### Table of volume per atom and maximum atomic spin moment: crystals of space group C2/m

The table lists 14 crystals of space group C2/m with their volume per atom and maximum atomic spin moment, all calculated with LDA in CP2K. Compared with measurement, LDA usually underestimates volumes slightly and so overestimates densities slightly.

```
crystal	volume per atom (Å³)	max. spin moment of an atom (μB)
MnI2	30.891	4.65
MnBiTe3	28.879	3.32
MnAsTe3	26.301	3.10
MnBiSe2I	25.924	4.62
CrPTe3	25.904	3.19
MnSbSe2I	25.331	4.61
MgVSe2	18.563	2.88
NiPS3	16.963	0.85
MgVS2	15.758	2.72
Mn2As2O7	12.063	4.73
AlInCu2Sn2O8	11.555	0.00
NaNiO2	9.279	0.69
CrNiB8	7.291	0.00
MnCrB8	7.062	0.53
```

In most cases a crystal whose volume per atom is larger than another's also has a maximum atomic spin moment that is larger. This does not hold for MnAsTe3 against Mn2As2O7. With 26.301 Å³ its volume per atom is larger than the 12.063 Å³ of Mn2As2O7, but its maximum atomic spin moment is smaller: 3.10 μB compared with 4.73 μB. The 3 crystals that contain iodine have a mean maximum atomic spin moment of 4.63 μB, the others one of 2.00 μB.